### The maximum zone-centre phonon frequency without LO shift and elastic constant C13 of crystals that contain hydrogen from calculation

This table covers 20 crystals that contain hydrogen. For each of them it gives the maximum zone-centre phonon frequency without LO shift and elastic constant C13. The values come from PET-OMat-S calculations run in UPET.

| crystal | structure | max. phonon at Γ, no LO shift (cm⁻¹) | C13 (GPa) |
|---|---|---|---|
| LaHS | P4/nmm | 965.1 | 53 |
| Li4InH4 | I4/m | 1087.6 | 25 |
| Li4GaH4 | I4/m | 1092.3 | 17 |
| LiIn2H6 | P321 | 1101.3 | 24 |
| LaNdH6 | R-3m | 1107.2 | 25 |
| ThV2H2 | P6/mmm | 1137.1 | 53 |
| NaLiGaH2 | I4mm | 1138.2 | 18 |
| LaLuH6 | R-3m | 1152.1 | 28 |
| LaScH4 | R-3m | 1193.5 | 40 |
| Mn4H5 | P-42m | 1251.9 | 108 |
| Zr4H5 | P-42m | 1263.8 | 111 |
| CaGa2H2 | P-3m1 | 1296.2 | 21 |
| SrCaLi2H6 | P4/mmm | 1306.9 | 9 |
| TiNbH4 | R-3m | 1326.6 | 129 |
| ZrNbH4 | R-3m | 1341.7 | 115 |
| LiCu2H6 | P321 | 1428.1 | 25 |
| SrMg2SnH8 | P-3m1 | 1455.4 | 19 |
| VAlHN2 | P-6m2 | 1552.1 | 60 |
| Ag2PdH4 | I4/mmm | 1666.6 | 54 |
| Li2PdH4 | I4/mmm | 1853.8 | 6 |

No crystal in the table exceeds the maximum zone-centre phonon frequency without LO shift of Li2PdH4, which is 1853.8 cm⁻¹. None falls below that of LaHS, which is 965.1 cm⁻¹. In this table, the elastic constant C13 does not follow the maximum zone-centre phonon frequency without LO shift in any clear way. Compare SrCaLi2H6 with TiNbH4. Their maximum zone-centre phonon frequencies without LO shift nearly match, 1306.9 cm⁻¹ against 1326.6 cm⁻¹. Their elastic constants C13, 9 GPa and 129 GPa, are clearly apart. Split the table into the 4 crystals that contain lanthanum and the others. The mean maximum zone-centre phonon frequency without LO shift is 1104.5 cm⁻¹ in the first group. It is 1331.2 cm⁻¹ in the second.